### Crystals of space group C2/m, calculated formation energy and volume per atom

The table below lists the formation energy and volume per atom of 10 crystals of space group C2/m, as calculated with PBE+D3(BJ) in VASP.

\begin{tabular}{lrr}
\hline
crystal & formation energy (eV/atom) & volume per atom (Å³) \\
\hline
Hf3TiSe8 & -1.2678 & 23.263 \\
SbBr3 & -0.8346 & 33.902 \\
ZnPS3 & -0.5133 & 19.313 \\
Sb2AsPF & -0.4554 & 21.701 \\
HfPt2Te6 & -0.4464 & 26.361 \\
TiPtTe4 & -0.4263 & 25.512 \\
Sb2S3 & -0.3366 & 23.827 \\
Bi4Te3Se3 & -0.3056 & 30.957 \\
BiSbSe3 & -0.2928 & 26.685 \\
AsP2 & 0.0745 & 15.845 \\
\hline
\end{tabular}

AsP2 is found to have the highest formation energy in the table (0.0745 eV/atom), while Hf3TiSe8 has the lowest (−1.2678 eV/atom). No clear relation between the formation energy and the volume per atom is seen in this table.